**Crystals that contain indium: volumes per atom**

For 10 crystals that contain indium, the volumes per atom were calculated with optB88-vdW in VASP and collected in the table below. No calculation was needed for the mean atomic mass, which followed from the formula.

| crystal | mean atomic mass (u) | volume per atom (Å³) |
|---|---|---|
| Li2InRhO4 (P-3m1) | 37 | 12.81 |
| InCu5 (P-62m) | 72 | 13.60 |
| ScInCdC2 (P-4m2) | 59 | 17.69 |
| LiInAg2 (Heusler) | 84 | 18.16 |
| In4SeC2S (I-4) | 74 | 21.91 |
| GaInAsP (Pmm2) | 73 | 24.96 |
| AlIn2AsP2 (I-4m2) | 66 | 25.23 |
| InP (zinc blende) | 73 | 26.38 |
| InAs (zinc blende) | 95 | 29.51 |
| In2GeTe4 (R3m) | 116 | 30.96 |

The largest volume per atom in the table belonged to In2GeTe4 (30.96 Å³), the smallest to Li2InRhO4 (12.81 Å³). A larger volume per atom tended to go with a higher mean atomic mass in this table. AlIn2AsP2 and LiInAg2 did not fit this. The volume per atom of AlIn2AsP2 was larger (25.23 Å³ against 18.16 Å³), but its mean atomic mass, 66 u, was lower than the 84 u of LiInAg2. The 3 crystals that contain arsenic had a mean volume per atom of 26.57 Å³, the others one of 20.22 Å³.